Using SevenNet-0 calculations run in SevenNet, the formation energy, Poisson's ratio, bulk modulus and transverse speed of sound were determined for 15 crystals of space group C2/m. The results are shown below.

| crystal | formation energy (eV/atom) | Poisson's ratio | bulk modulus (GPa) | transverse speed of sound (km/s) |
|---|---|---|---|---|
| Mn2NiIr | -0.0094 | 0.403 | 343.23 | 2.350 |
| ZrHfW2C4 | -0.5060 | 0.372 | 310.76 | 2.647 |
| ZrHfTi4N6 | -1.7507 | 0.310 | 264.23 | 3.978 |
| ZrSi2GeO8 | -2.4414 | 0.267 | 228.99 | 5.026 |
| YSc4InN6 | -1.5495 | 0.287 | 189.16 | 4.227 |
| Co2CuRu | 0.1849 | 0.409 | 179.80 | 1.885 |
| ZrTaSi4 | -0.5349 | 0.354 | 148.19 | 2.672 |
| AlInCu2O4 | -1.5886 | 0.349 | 139.93 | 2.885 |
| Cd4SiSnO8 | -1.4846 | 0.364 | 129.40 | 2.465 |
| TiTa2Al9 | -0.3468 | 0.400 | 121.15 | 2.148 |
| LaYCo4P4 | -1.0185 | 0.327 | 119.27 | 2.649 |
| Ta2SO4 | -2.3266 | 0.348 | 114.27 | 2.751 |
| LaGa2Ag3O6 | -1.5032 | 0.364 | 111.69 | 2.243 |
| In2Co3Bi2 | 0.0723 | 0.359 | 95.04 | 1.708 |
| Cd2Pb3Se5 | -0.5337 | 0.309 | 47.68 | 1.667 |

The formation energy ranges from -2.4414 eV/atom for ZrSi2GeO8 to 0.1849 eV/atom for Co2CuRu. On the whole, the formation energy runs against the transverse speed of sound, with crystals of higher transverse speed of sound mostly showing a lower formation energy. A counterexample is provided by Mn2NiIr, whose transverse speed of sound of 2.350 km/s is higher than the 1.667 km/s of Cd2Pb3Se5, while its formation energy of -0.0094 eV/atom is higher than that of Cd2Pb3Se5, which is -0.5337 eV/atom.